Calculations with BLYP+D3(BJ) in SIESTA 5.4.2 supplied the density, mean nearest-neighbour distance and formation energy shown here for 11 crystals that contain arsenic. Values of mean atomic mass follow from the formula alone.

```json
[
  {"crystal": "Mg3As2", "structure": "P-3m1", "mean atomic mass (u)": 44.55, "density (g/cm³)": 3.67, "mean nearest-neighbour distance (Å)": 2.631, "formation energy (eV/atom)": -0.7743},
  {"crystal": "BeSnAs2", "structure": "R3m", "mean atomic mass (u)": 69.39, "density (g/cm³)": 5.21, "mean nearest-neighbour distance (Å)": 2.379, "formation energy (eV/atom)": -0.0479},
  {"crystal": "In6SbAs4P", "structure": "Cm", "mean atomic mass (u)": 95.11, "density (g/cm³)": 5.33, "mean nearest-neighbour distance (Å)": 2.644, "formation energy (eV/atom)": -0.1871},
  {"crystal": "In3SbAs2", "structure": "Cmc2_1", "mean atomic mass (u)": 102.68, "density (g/cm³)": 5.48, "mean nearest-neighbour distance (Å)": 2.696, "formation energy (eV/atom)": -0.1634},
  {"crystal": "AlInBiAs", "structure": "Pmm2", "mean atomic mass (u)": 106.43, "density (g/cm³)": 5.85, "mean nearest-neighbour distance (Å)": 2.620, "formation energy (eV/atom)": -0.1396},
  {"crystal": "AlInSbAs", "structure": "Pmm2", "mean atomic mass (u)": 84.62, "density (g/cm³)": 4.89, "mean nearest-neighbour distance (Å)": 2.587, "formation energy (eV/atom)": -0.2567},
  {"crystal": "AlIn3AsP3", "structure": "Aem2", "mean atomic mass (u)": 67.41, "density (g/cm³)": 4.44, "mean nearest-neighbour distance (Å)": 2.462, "formation energy (eV/atom)": -0.3590},
  {"crystal": "Al2In2BiSbAs2", "structure": "Pmm2", "mean atomic mass (u)": 95.52, "density (g/cm³)": 5.38, "mean nearest-neighbour distance (Å)": 2.604, "formation energy (eV/atom)": -0.1949},
  {"crystal": "AlGa3TlAs5", "structure": "R3m", "mean atomic mass (u)": 81.51, "density (g/cm³)": 5.48, "mean nearest-neighbour distance (Å)": 2.492, "formation energy (eV/atom)": -0.2661},
  {"crystal": "In3As2P", "structure": "Cmc2_1", "mean atomic mass (u)": 87.55, "density (g/cm³)": 5.16, "mean nearest-neighbour distance (Å)": 2.607, "formation energy (eV/atom)": -0.2232},
  {"crystal": "Al2In6SbAsP6", "structure": "Cm", "mean atomic mass (u)": 70.34, "density (g/cm³)": 4.50, "mean nearest-neighbour distance (Å)": 2.475, "formation energy (eV/atom)": -0.3161}
]
```

Values of formation energy range from -0.7743 eV/atom for Mg3As2 up to -0.0479 eV/atom for BeSnAs2. Formation energy and density tend to rise together here: where the formation energy is higher, the density is usually higher too. For BeSnAs2 (formation energy -0.0479 eV/atom, density 5.21 g/cm³) and AlGa3TlAs5 (formation energy -0.2661 eV/atom, density 5.48 g/cm³), the tendency fails: the higher formation energy belongs to BeSnAs2, yet its density is lower.